**Density, density of states near the Fermi level and volume per atom of crystals that contain molybdenum**

The workflow computed density, density of states near the Fermi level and volume per atom for 11 crystals that contain molybdenum. It used r2SCAN as the method and VASP as the program. The results are collected in the following table. The column for mean atomic mass does not come from the calculations. It is derived from the formula of each crystal.

```
crystal,density (g/cm³),DOS within 0.2 eV of the Fermi level (states/eV per atom),volume per atom (Å³),mean atomic mass (u)
Zr4MoC5 (R-3m),6.9,0.22,12.45,52.1
VMoP2 (P3m1),6.2,0.52,13.87,52.2
ZrTiMo2Si4 (Pm),6.1,0.66,15.05,55.4
ZrTaMoSi6 (P2),6.7,0.29,14.70,59.6
HfMo2Si6 (C222),7.0,0.23,14.17,59.9
AlMo (P3m1),6.5,0.84,15.59,61.5
MoSeO (P4/nmm),6.8,0.57,15.62,63.6
HfMo3N4 (C2/m),10.4,0.33,10.47,65.3
Al2Mo3 (P4/mbm),7.5,0.75,15.21,68.4
Hf2TiMoN4 (P4mm),10.7,0.47,10.81,69.6
TiTaNbMo3 (Cmm2),10.3,0.92,16.44,101.6
```

For TiTaNbMo3, the volume per atom is 16.44 Å³. No other crystal in the table reaches this value. At the other end, HfMo3N4 has the smallest volume per atom, 10.47 Å³. Sorting by density of states near the Fermi level gives a rough picture of the volume per atom. Crystals with a higher density of states near the Fermi level mostly also have a larger volume per atom.

Hf2TiMoN4 and HfMo2Si6 are an example of an exception. Although the density of states near the Fermi level of Hf2TiMoN4 is higher, at 0.47 states/eV per atom against 0.23 states/eV per atom, its volume per atom is smaller, at 10.81 Å³ against 14.17 Å³. The comparison of VMoP2 with ZrTaMoSi6 gives another exception. VMoP2 reaches the higher density of states near the Fermi level of the two, with 0.52 states/eV per atom for VMoP2 and 0.29 states/eV per atom for ZrTaMoSi6. For volume per atom, the value of VMoP2 is smaller, with 13.87 Å³ for VMoP2 and 14.70 Å³ for ZrTaMoSi6. The mean volume per atom is 11.82 Å³ for the 3 crystals that contain hafnium and 14.87 Å³ for all others.